### Films with (11-20) faces: surface energy and mean nearest-neighbour distance

Below are 9 films with (11-20) faces with their surface energy and mean nearest-neighbour distance, each calculated with PET-OMat-S using UPET 0.3.1.

| crystal | crystal structure | film | surface energy (J/m²) | mean nearest-neighbour distance (Å) |
|---|---|---|---|---|
| Ti(11-20) | hcp | 10.3 Å | 1.8 | 2.8016 |
| WN2(11-20) | P6_3/mmc | 4.4 Å | 3.2 | 1.5507 |
| AlCu(11-20) | WC type | 6.9 Å | 1.2 | 2.4993 |
| CaPbTe2(11-20) | R-3m | 9.0 Å | 0.4 | 3.0820 |
| KAgMo2C2(11-20) | P-6m2 | 4.7 Å | 1.0 | 2.2418 |
| CuAuSn2(11-20) | P-3m1 | 6.5 Å | 0.7 | 2.6795 |
| WMo3N4(11-20) | P-6m2 | 7.1 Å | 2.2 | 2.0958 |
| Y2MgC2(11-20) | P-6m2 | 5.6 Å | 1.0 | 2.2429 |
| GaAlN2(11-20) | P3m1 | 4.7 Å | 2.0 | 1.8532 |

The surface energy ranges from 0.4 J/m² for CaPbTe2(11-20) to 3.2 J/m² for WN2(11-20). The mean nearest-neighbour distance tends to be smaller where the surface energy is higher. One exception: Ti(11-20) has a higher surface energy than KAgMo2C2(11-20) (1.8 J/m² against 1.0 J/m²), while its mean nearest-neighbour distance is larger (2.8016 Å against 2.2418 Å).